### Crystals of space group R3m that contain tellurium: density and mean nearest-neighbour distance

For 7 crystals of space group R3m that contain tellurium we calculated the density and mean nearest-neighbour distance with revPBE in SIESTA, and the table collects those values. Keep in mind that the mean atomic mass comes from the formula, not from the calculations.

```
crystal	density (g/cm³)	mean atomic mass (u)	mean nearest-neighbour distance (Å)
Zn5Te2Se2S	5.0	77	2.508
Cd5Te2Se2S	5.2	101	2.701
SnPbTeS	6.4	121	3.053
MgHgPb3Te5	7.4	148	3.177
Hg5Te2Se2S	7.5	145	2.704
AuSbTeSe	8.2	131	2.922
AuBiTeSe	9.2	153	2.954
```

Among these crystals, MgHgPb3Te5 has the largest mean nearest-neighbour distance, 3.177 Å, while Zn5Te2Se2S has the smallest, 2.508 Å. There's a tendency here. Where the mean nearest-neighbour distance is larger, the mean atomic mass is usually higher as well. If you compare SnPbTeS with Hg5Te2Se2S, it goes against the trend. SnPbTeS has the larger mean nearest-neighbour distance (3.053 Å against 2.704 Å), and still its mean atomic mass (121 u) is lower than that of Hg5Te2Se2S (145 u). If we go down the group in the series Zn5Te2Se2S 2.508 Å, Cd5Te2Se2S 2.701 Å, Hg5Te2Se2S 2.704 Å, the mean nearest-neighbour distance keeps rising.